Volume per atom, density and density of states near the Fermi level for a set of crystals of space group P4mm

For 6 crystals of space group P4mm, the volume per atom, density and density of states near the Fermi level were calculated with optB88-vdW using CP2K 2026.2. The results are given below. The mean atomic mass in the table is taken from the chemical formula, not from the calculations.

\begin{tabular}{lrrrr}
\hline
crystal & volume per atom (Å³) & density (g/cm³) & DOS within 0.2 eV of the Fermi level (states/eV per atom) & mean atomic mass (u) \\
\hline
YVCu2Si4 & 15.561 & 5.1 & 0.40 & 47.41 \\
YTaCu2Si4 & 16.206 & 6.5 & 0.29 & 63.66 \\
YNbCu2Si4 & 16.264 & 5.4 & 0.31 & 52.66 \\
ZnCuSn2O4 & 17.245 & 5.2 & 0.24 & 53.79 \\
Cd4TeSeS2 & 25.273 & 5.9 & 0.13 & 90.04 \\
ScInPI & 30.732 & 4.3 & 0.08 & 79.41 \\
\hline
\end{tabular}

The highest density of states near the Fermi level in the table belongs to YVCu2Si4, at 0.40 states/eV per atom. The lowest density of states near the Fermi level belongs to ScInPI, at 0.08 states/eV per atom. Across the table, the density of states near the Fermi level generally falls as the volume per atom rises. The tendency does not hold for YNbCu2Si4 and YTaCu2Si4. Although YNbCu2Si4 has the larger volume per atom, 16.264 Å³ compared with 16.206 Å³, its density of states near the Fermi level of 0.31 states/eV per atom is higher than the 0.29 states/eV per atom of YTaCu2Si4. For the 3 crystals that contain silicon, the mean density of states near the Fermi level is 0.33 states/eV per atom. For the remaining crystals it is 0.15 states/eV per atom. In the series YVCu2Si4 0.40 states/eV per atom, YNbCu2Si4 0.31 states/eV per atom, YTaCu2Si4 0.29 states/eV per atom, one element is replaced by the next one down its group, and the density of states near the Fermi level falls at each step.